**The estimated Vickers hardness, density and transverse speed of sound of crystals that contain arsenic**

In the following table you will find 10 crystals that contain arsenic together with their estimated Vickers hardness, density and transverse speed of sound. All of these numbers were calculated with PET-MAD-S 1.6 in UPET.

| crystal | structure | estimated Vickers hardness (GPa) | density (g/cm³) | transverse speed of sound (km/s) |
|---|---|---|---|---|
| B6AsP5 | Cm | 22.7 | 3.398 | 6.648 |
| Al2B4AsP5 | Pmm2 | 13.5 | 3.104 | 5.375 |
| Al7AsP6 | Cm | 7.0 | 2.559 | 4.269 |
| AlGa2As2P | P1 | 6.4 | 4.369 | 3.119 |
| Al7As5P2 | R3m | 6.3 | 3.338 | 3.531 |
| Al3Ga4As7 | R3m | 6.0 | 4.590 | 2.954 |
| AlInAsP | Pmm2 | 5.2 | 4.246 | 2.848 |
| Al5Ga3Sb4As4 | Cm | 4.8 | 4.441 | 2.680 |
| In4As3P | P-43m | 3.8 | 5.354 | 2.171 |
| In3SbAsP | Cm | 3.6 | 5.381 | 2.119 |

A higher density usually goes with a lower transverse speed of sound here. The tendency does not hold for B6AsP5 and Al7AsP6. The density of B6AsP5 is 3.398 g/cm³ and that of Al7AsP6 is 2.559 g/cm³, but the transverse speed of sound of B6AsP5, 6.648 km/s, is higher than the 4.269 km/s of Al7AsP6. The density of B6AsP5 (3.398 g/cm³) is close to that of Al7As5P2 (3.338 g/cm³). Their transverse speeds of sound, however, differ clearly, at 6.648 km/s and 3.531 km/s. The highest density in the table belongs to In3SbAsP, at 5.381 g/cm³, and the lowest to Al7AsP6, at 2.559 g/cm³. Averaged over the 3 crystals that contain indium, the density is 4.994 g/cm³, compared with 3.686 g/cm³ for the remaining crystals.